The 13 crystals of space group P6_3mc that contain selenium in this table are compared by density and volume per atom. The calculations used PBEsol and were run in VASP 6.6.1. The mean atomic masses are determined by the formulas, not by the calculations.

```
crystal   density (g/cm³)  volume per atom (Å³)  mean atomic mass (u)
Li2SeS               3.00                17.262                    31
CuSeCN               3.64                19.219                    42
ZnSe                 5.35                22.411                    72
Mg2SeS               2.73                24.287                    40
ZnCdSe2              5.52                25.240                    84
Cd2SeS               5.27                26.480                    84
Hg2SeS               7.80                27.250                   128
Cd4HgSe5             6.11                28.422                   105
HgCdSe2              6.82                28.651                   118
ZnPbSe2              6.15                29.039                   108
Cd3TeSe2             5.71                30.185                   104
Cd2TeSe              5.75                31.167                   108
MgPbSe2              5.12                31.579                    97
```

In most of the table, where the density is higher, the mean atomic mass is higher as well. Compare ZnSe (density 5.35 g/cm³, mean atomic mass 72 u) with MgPbSe2 (density 5.12 g/cm³, mean atomic mass 97 u). The density is higher for ZnSe, but the mean atomic mass is lower, contrary to the tendency. The atoms of MgPbSe2 are heavier, yet MgPbSe2 is less dense than ZnSe. The reason is the volume per atom: 31.579 Å³ for MgPbSe2 against 22.411 Å³ for ZnSe. Density is mean atomic mass divided by volume per atom, so the extra volume more than offsets the extra mass. The mean density is 6.91 g/cm³ for the 3 crystals that contain mercury and 4.82 g/cm³ for all others. The density ranges from 2.73 g/cm³ for Mg2SeS to 7.80 g/cm³ for Hg2SeS.